**Computed transverse speed of sound and longitudinal speed of sound of crystals of three elements**

The table below lists transverse speed of sound and longitudinal speed of sound for 10 crystals of three elements, all calculated with MACE-MPA-0+D3(BJ) in MACE 0.3.16.

```
crystal   structure  transverse speed of sound (km/s)  longitudinal speed of sound (km/s)
MgSn5O6          Cm                               1.7                               3.572
ScInO3       Pmn2_1                               2.9                               6.114
LuAl3O6          Cm                               3.7                               7.021
B6As5N         P31m                               4.1                               7.213
RbNaS3       Cmc2_1                               1.9                               3.640
BeHg4Te5       Imm2                               1.4                               2.874
Al3BiAs2       Imm2                               2.3                               4.662
Ba3Pb2O7     I4/mmm                               2.4                               4.451
LiSbSe2          Cm                               1.9                               3.486
In3AsP2      P6_3mc                               2.2                               4.444
```

If you compare crystals two at a time, the one with the higher transverse speed of sound mostly also has the higher longitudinal speed of sound. Look at Ba3Pb2O7 and Al3BiAs2 to see that the rule is not strict: Ba3Pb2O7 has a higher transverse speed of sound (2.4 km/s against 2.3 km/s), but a lower longitudinal speed of sound (4.451 km/s against 4.662 km/s). For the longitudinal speed of sound, the extremes are B6As5N (7.213 km/s) and BeHg4Te5 (2.874 km/s).